# Table of Young's modulus and mean nearest-neighbour distance for crystals of space group C2

For 8 crystals of space group C2, we calculated the Young's modulus and mean nearest-neighbour distance with MACE-MPA-0, using MACE. The results are collected in the table.

| crystal | Young's modulus (GPa) | mean nearest-neighbour distance (Å) |
|---|---|---|
| Y2Sc2GaInN6 | 176.47 | 2.19 |
| Ga5Sb3N2 | 56.08 | 2.21 |
| Mg3Zn2HgO6 | 96.19 | 2.02 |
| GaAuGeTe2Se2 | 35.88 | 2.53 |
| AuSnAs | 35.49 | 2.59 |
| YInSi2O7 | 153.62 | 1.75 |
| Cd2Ge2Sb3P | 34.36 | 2.54 |
| FeCuP2O7 | 80.64 | 1.62 |

The largest mean nearest-neighbour distance in the table belongs to AuSnAs and the smallest mean nearest-neighbour distance to FeCuP2O7. If you compare the Young's modulus and the mean nearest-neighbour distance column, you will see that a higher Young's modulus mostly goes with a smaller mean nearest-neighbour distance. Y2Sc2GaInN6 and FeCuP2O7 go against this tendency. The Young's modulus is 176.47 GPa for Y2Sc2GaInN6 and 80.64 GPa for FeCuP2O7, so it is higher for Y2Sc2GaInN6, but the mean nearest-neighbour distance of Y2Sc2GaInN6 is larger: 2.19 Å compared with 1.62 Å.